Computed distance to the site's neighbours and change in volume per atom of germanium-doped crystals

I calculated distance to the site's neighbours and change in volume per atom for 9 germanium-doped crystals with PBEsol, using the unnamed plane-wave code. The results are collected in the table below.

| crystal | crystal structure | defect | mean distance to neighbours (Å) | change in volume (%) |
|---|---|---|---|---|
| GaCuTe2 | I-42d | Ge-doped, cell of 32 atoms | 2.743 | 0.84 |
| Ca3Zn2Cu2P4 | P-3m1 | Ge-doped, cell of 33 atoms | 2.366 | 1.22 |
| Cu2AgSn | Pmn2_1 | Ge-doped, cell of 32 atoms | 2.733 | −1.17 |
| ZnSnSb2 | I-42d | Ge-doped, cell of 32 atoms | 2.546 | −1.95 |
| AlGaO3 | R32 | Ge-doped, cell of 40 atoms | 2.039 | 2.07 |
| Al2In3SbAs4 | Cm | Ge-doped, cell of 30 atoms | 2.521 | −0.29 |
| InB2N3 | Cmc2_1 | Ge-doped, cell of 48 atoms | 1.854 | 3.07 |
| Mg2Al3GaO8 | R-3m | Ge-doped, cell of 28 atoms | 2.053 | 2.87 |
| CuAg2PSe4 | I-4 | Ge-doped, cell of 40 atoms | 2.392 | 0.59 |

- Sorting by distance to the site's neighbours shows a tendency: the crystals with a larger distance to the site's neighbours mostly have a smaller change in volume per atom.
- An exception is Ge-doped GaCuTe2: its distance to the site's neighbours (2.743 Å) is larger than that of Ge-doped ZnSnSb2 (2.546 Å), yet its change in volume per atom (0.84 %) is larger than that of Ge-doped ZnSnSb2 (−1.95 %).
- Averaged over the 4 crystals that contain copper, the distance to the site's neighbours is 2.558 Å, against 2.203 Å for the remaining ones.